Data brief: minimum direct gap, electron affinity and ionisation energy of films with (11-20) faces

For 11 films with (11-20) faces, the minimum direct gap, electron affinity and ionisation energy were calculated with PBEsol using GPAW 26.7.0. The results are tabulated below.

```json
[
  {"crystal": "Al2O3(11-20)", "crystal structure": "R3m", "film": "7.5 Å", "minimum direct gap (eV)": 3.335, "electron affinity (eV)": 3.515, "ionisation energy (eV)": 6.74},
  {"crystal": "In4SbAsP2(11-20)", "crystal structure": "–", "film": "9 Å, As at the surface", "minimum direct gap (eV)": 0.907, "electron affinity (eV)": 4.089, "ionisation energy (eV)": 5.00},
  {"crystal": "Na3LiS4(11-20)", "crystal structure": "P-6m2", "film": "4.3 Å", "minimum direct gap (eV)": 1.624, "electron affinity (eV)": 2.262, "ionisation energy (eV)": 3.88},
  {"crystal": "MgSnN2(11-20)", "crystal structure": "P3m1", "film": "6.8 Å", "minimum direct gap (eV)": 0.460, "electron affinity (eV)": 4.744, "ionisation energy (eV)": 5.20},
  {"crystal": "AlIn2As3(11-20)", "crystal structure": "P3m1", "film": "6.3 Å", "minimum direct gap (eV)": 0.652, "electron affinity (eV)": 4.728, "ionisation energy (eV)": 5.11},
  {"crystal": "YHSe(11-20)", "crystal structure": "P-6m2", "film": "5.7 Å", "minimum direct gap (eV)": 1.153, "electron affinity (eV)": 3.188, "ionisation energy (eV)": 4.34},
  {"crystal": "TlBiTeSe(11-20)", "crystal structure": "R3m", "film": "6.5 Å", "minimum direct gap (eV)": 0.396, "electron affinity (eV)": 4.177, "ionisation energy (eV)": 4.42},
  {"crystal": "InSb(11-20)", "crystal structure": "wurtzite", "film": "6.9 Å", "minimum direct gap (eV)": 1.044, "electron affinity (eV)": 4.298, "ionisation energy (eV)": 4.95},
  {"crystal": "Al5Sb3As2(11-20)", "crystal structure": "–", "film": "11 Å, As at the surface", "minimum direct gap (eV)": 1.325, "electron affinity (eV)": 4.031, "ionisation energy (eV)": 5.26},
  {"crystal": "GaInN2(11-20)", "crystal structure": "P3m1", "film": "10.1 Å", "minimum direct gap (eV)": 0.802, "electron affinity (eV)": 4.686, "ionisation energy (eV)": 5.48},
  {"crystal": "MgCdSeS(11-20)", "crystal structure": "R3m", "film": "4.2 Å", "minimum direct gap (eV)": 2.613, "electron affinity (eV)": 3.622, "ionisation energy (eV)": 6.23}
]
```

The minimum direct gap mostly fell as the electron affinity rose across the table. Al2O3(11-20) and Na3LiS4(11-20) went against this tendency. Al2O3(11-20) had the larger electron affinity (3.515 eV against 2.262 eV), yet its minimum direct gap (3.335 eV) was larger than that of Na3LiS4(11-20) (1.624 eV). The mean electron affinity was 4.450 eV for the 4 crystals that contain indium and 3.648 eV for all other entries. MgSnN2(11-20) had the largest electron affinity, at 4.744 eV, and Na3LiS4(11-20) the smallest, at 2.262 eV.